This section reports calculated density of states near the Fermi level and lattice parameter a for 12 crystals of space group F-43m. All values were obtained with rVV10 as implemented in VASP 6.6.1.

| crystal | DOS within 0.2 eV of the Fermi level (states/eV per atom) | a (Å) |
|---|---|---|
| SrCaHfAlO6 | 0.454 | 7.9238 |
| BaCaAlRuO6 | 0.164 | 7.8397 |
| BaCaRuBO6 | 0.349 | 7.6025 |
| Cu2AuSn | 0.250 | 6.5009 |
| InCu2Au | 0.280 | 6.4253 |
| Cu2AuPt | 0.364 | 6.2479 |
| TiCu2Au | 0.882 | 6.2111 |
| MnCoNiPb | 0.846 | 6.2039 |
| MnCoNiSn | 0.879 | 6.0689 |
| CoCu2Au | 1.553 | 6.0373 |
| MnCoNiGe | 0.964 | 5.8194 |
| MnCoNiSi | 0.959 | 5.6863 |

The density of states near the Fermi level ranges from 0.164 states/eV per atom for BaCaAlRuO6 to 1.553 states/eV per atom for CoCu2Au. Crystals with a larger lattice parameter a tend to have a lower density of states near the Fermi level, although the relation is not strict. One departure from the trend concerns SrCaHfAlO6 and Cu2AuSn. With a lattice parameter a of 7.9238 Å, SrCaHfAlO6 lies above Cu2AuSn at 6.5009 Å, but its density of states near the Fermi level, 0.454 states/eV per atom, is higher than that of Cu2AuSn, 0.250 states/eV per atom.